Effective electron mass, volume per atom, density and lattice parameter c of crystals of space group C222 that contain oxygen

Using VASP 6.6.1 with r2SCAN, we calculated the effective electron mass, volume per atom, density and lattice parameter c for 16 crystals of space group C222 that contain oxygen. The table shows what came out.

| crystal | electron mass (mₑ) | volume per atom (Å³) | density (g/cm³) | c (Å) |
|---|---|---|---|---|
| Hf3SnO8 | 0.756 | 13.817 | 7.834 | 5.6152 |
| ZrHf3O8 | 0.647 | 13.959 | 7.481 | 5.6400 |
| Hf3TiO8 | 1.028 | 13.230 | 7.440 | 5.5590 |
| ZrHf2TiO8 | 0.965 | 13.367 | 6.460 | 5.5753 |
| ZrHfGe2O8 | 0.550 | 12.312 | 6.103 | 5.4013 |
| Zr2HfSnO8 | 1.028 | 14.107 | 5.960 | 5.6382 |
| HfSi2GeO8 | 0.596 | 10.357 | 5.816 | 5.1851 |
| Zr2HfSiO8 | 0.943 | 12.634 | 5.663 | 5.4761 |
| Zr3HfO8 | 0.654 | 14.242 | 5.637 | 5.6651 |
| Zr2TiSnO8 | 3.241 | 13.515 | 4.884 | 5.5699 |
| GePb2O6 | 0.335 | 22.043 | 4.880 | 6.6965 |
| Hf2GeO6 | 0.605 | 21.669 | 4.475 | 6.4787 |
| HfSi2O6 | 0.563 | 16.804 | 3.631 | 5.9679 |
| Ge2SnO6 | 0.396 | 18.353 | 3.619 | 6.1346 |
| Si2GeO6 | 0.536 | 14.522 | 2.856 | 5.6579 |
| Ti2SnO6 | 1.401 | 20.933 | 2.736 | 6.4019 |

- The largest volume per atom belongs to GePb2O6 (22.043 Å³). The smallest volume per atom belongs to HfSi2GeO8 (10.357 Å³).
- The lattice parameter c and the volume per atom mostly rise together here.
- The tendency does not hold everywhere. Compare ZrHf3O8 and Zr2HfSnO8: the lattice parameter c is 5.6400 Å for ZrHf3O8 and 5.6382 Å for Zr2HfSnO8, while the volume per atom is 13.959 Å³ for ZrHf3O8 and 14.107 Å³ for Zr2HfSnO8, so the volume per atom of ZrHf3O8 is smaller.
- Averaged over the 11 crystals that contain hafnium, the volume per atom is 14.227 Å³. For the rest it is 17.873 Å³.